Here are 6 crystals that contain sulfur. We calculated their bulk modulus, mean nearest-neighbour distance and band gap with PBE, using VASP.

| crystal | structure | bulk modulus (GPa) | mean nearest-neighbour distance (Å) | band gap (eV) |
|---|---|---|---|---|
| Li3NbS4 | P-43m | 11.3 | 2.376 | 2.8 |
| NaHg2SI | P4/mmm | 22.3 | 2.907 | 0.0 |
| Hf3PtS8 | R-3m | 41.4 | 2.487 | 0.5 |
| Mg3Cd3Se5S | P3m1 | 46.4 | 2.593 | 1.1 |
| ZnCd3S4 | P-43m | 57.1 | 2.451 | 1.2 |
| Lu4Se3S | Pm-3m | 89.4 | 2.786 | 0.0 |

Put the band gap next to the mean nearest-neighbour distance. Mostly, when one goes up, the other goes down. The trend isn't perfect. Compare Mg3Cd3Se5S with Hf3PtS8. Band gap: 1.1 eV and 0.5 eV. Mean nearest-neighbour distance: 2.593 Å and 2.487 Å. So Mg3Cd3Se5S has the larger band gap, but its mean nearest-neighbour distance is larger.